This table collects calculated density, volume per atom and formation energy for 7 crystals of space group R-3m that contain silicon, obtained with r2SCAN in the unnamed plane-wave code. Mean atomic masses are taken from the formulas, while all other values are calculated.

```
crystal     density (g/cm³)  volume per atom (Å³)  mean atomic mass (u)  formation energy (eV/atom)
HfNiSi4                6.29                 15.38                    58                     -0.3491
Zr4WSi5                6.09                 18.79                    69                     -0.4961
CoNi2RuSi8             5.24                 13.26                    42                     -0.3801
FeCoSi4                4.98                 12.62                    38                     -0.2420
ZrNiSi4                4.65                 15.62                    44                     -0.4079
ZrSi5N8                4.42                  9.23                    25                     -0.9711
TiNiSi4                4.15                 14.61                    36                     -0.3451
```

No clear tendency links the formation energy of these crystals to their volume per atom. Down one group, with everything else unchanged, the formation energy changes direction along the way: TiNiSi4 -0.3451 eV/atom, ZrNiSi4 -0.4079 eV/atom, HfNiSi4 -0.3491 eV/atom.